Listed below are 12 crystals of space group P3m1 with their volume per atom and band gap, as calculated with rSCAN in GPAW. Mean atomic masses were taken from the composition given by each formula and were not part of the calculated results.

```
crystal     volume per atom (Å³)  band gap (eV)  mean atomic mass (u)
MgZnO2                      11.8           2.13                 30.42
GaBPN                       11.9           0.73                 31.38
MgZn2O3                     11.8           1.79                 33.84
Al2GaP3                     20.5           1.89                 36.10
MgZn2S3                     20.5           2.90                 41.87
MgZn2Se3                    23.8           2.09                 65.33
YAlAs2                      28.1           1.29                 66.43
Zn2CdHg3O6                  15.2           0.00                 78.41
Ni2PdPtSi2                  13.4           0.00                 79.18
MgZn2Te3                    30.1           1.86                 89.64
ZnCdTe2                     31.6           1.21                108.25
Cd3Te2Se                    32.9           0.70                111.90
```

A larger volume per atom mostly went together with a higher mean atomic mass. The tendency did not hold for MgZn2Se3 and Ni2PdPtSi2. With a larger volume per atom (23.8 Å³ against 13.4 Å³), MgZn2Se3 nevertheless had the lower mean atomic mass of the two (65.33 u against 79.18 u). For the 3 crystals that contain tellurium, the mean volume per atom came to 31.5 Å³. The remaining crystals averaged 17.4 Å³.